Below are the minimum direct gap and ionisation energy of 10 films that contain titanium. All values come from calculations with WC in SIESTA. Relaxation of the crystal structures had been done beforehand with PBEsol.

```
crystal       crystal structure                    film  minimum direct gap (eV)  ionisation energy (eV)
Sr2TiO4(001)             I4/mmm                  12.5 Å                    2.078                   3.589
TiPdSi(110)        half-Heusler                  10.3 Å                    0.199                   3.908
TiRhAs(110)                   –  8 Å, As at the surface                    0.167                   3.991
Ti2N2O(010)              Cmc2_1                   6.0 Å                    2.296                   4.607
TiPdSi2(010)             Pmc2_1                   4.8 Å                    0.217                   4.639
HfTiO4(100)                C2/m                   5.0 Å                    2.388                   5.683
TiCu4S4(001)              I-42m                  20.9 Å                    1.520                   5.783
ZrTiO4(001)                P2/c                  12.7 Å                    2.204                   5.841
TiO2(001)              I4_1/amd                   9.6 Å                    1.784                   6.032
TiGeO4(010)                Cmmm                  12.9 Å                    1.295                   7.723
```

At 2.388 eV, the minimum direct gap of HfTiO4(100) is the largest in the set. That of TiRhAs(110), 0.167 eV, is the smallest. For these crystals, knowing the minimum direct gap says little about the ionisation energy. On average, the minimum direct gap is 2.007 eV for the 6 crystals that contain oxygen and 0.526 eV for the rest.